### Calculated density of states near the Fermi level, minimum optical phonon frequency and maximum zone-centre phonon frequency without LO shift of crystals that contain cobalt

For this exercise we take 12 crystals that contain cobalt and tabulate their density of states near the Fermi level, minimum optical phonon frequency and maximum zone-centre phonon frequency without LO shift. Every value was calculated with PBE, using VASP.

| crystal | structure | DOS within 0.2 eV of the Fermi level (states/eV per atom) | min. optical phonon at Γ (cm⁻¹) | max. phonon at Γ, no LO shift (cm⁻¹) |
|---|---|---|---|---|
| LiCo3C | Pm-3m | 1.00 | 129.5 | 642 |
| ZrCoP2 | P4/nmm | 0.65 | 96.1 | 383 |
| ZrCoSi2 | P4/mmm | 0.65 | −80.0 | 376 |
| Fe2CoNi | I4/mmm | 1.02 | 184.4 | 288 |
| FeCo2Ni | Cmmm | 0.95 | 125.0 | 283 |
| Fe2Co2NiPt | P4/mmm | 0.89 | 99.7 | 277 |
| MnGaCo2 | Heusler | 0.59 | 221.4 | 257 |
| CoAg | P4/nmm | 0.77 | 86.2 | 255 |
| Co3Rh | Cmmm | 1.31 | 81.6 | 243 |
| TiCo2Mo | Heusler | 0.76 | 186.5 | 238 |
| CoCu2 | P-3m1 | 0.76 | 97.5 | 236 |
| Zr4CoAu | I422 | 1.28 | 65.8 | 204 |

Knowing the density of states near the Fermi level of a crystal in this table tells us little about its minimum optical phonon frequency. Look first at the sign of each phonon frequency in the table. A minus sign marks an imaginary frequency, and one such frequency is enough to show that the structure is not stable in this form.